Debye temperature and Young's modulus for a set of crystals that contain oxygen

For this exercise we computed the Debye temperature and Young's modulus of 7 crystals that contain oxygen with MACE-MPA-0, using MACE, and collected the results in the following table.

```json
[
  {"crystal": "Sr2HfPbO6", "structure": "Fm-3m", "elastic Debye temperature (K)": 429.9, "Young's modulus (GPa)": 190.6},
  {"crystal": "Hf4Hg3SnO12", "structure": "Im-3", "elastic Debye temperature (K)": 340.5, "Young's modulus (GPa)": 158.7},
  {"crystal": "Sc2GaIn3Cu6O12", "structure": "P-31m", "elastic Debye temperature (K)": 379.8, "Young's modulus (GPa)": 109.3},
  {"crystal": "Na2VBiO6", "structure": "R3", "elastic Debye temperature (K)": 336.3, "Young's modulus (GPa)": 78.2},
  {"crystal": "Zr3TiN4O2", "structure": "Amm2", "elastic Debye temperature (K)": 311.1, "Young's modulus (GPa)": 63.4},
  {"crystal": "Ba3SnO", "structure": "Pm-3m", "elastic Debye temperature (K)": 216.1, "Young's modulus (GPa)": 60.4},
  {"crystal": "CsAsH2O4", "structure": "P2_1", "elastic Debye temperature (K)": 177.8, "Young's modulus (GPa)": 16.6}
]
```

If you plot the Young's modulus against the Debye temperature, most points follow a rising trend, so a higher Debye temperature usually means a higher Young's modulus. You can see an exception in Sc2GaIn3Cu6O12 and Hf4Hg3SnO12: Sc2GaIn3Cu6O12 has the higher Debye temperature of the two, 379.8 K compared with 340.5 K, and still its Young's modulus (109.3 GPa) is lower than that of Hf4Hg3SnO12 (158.7 GPa).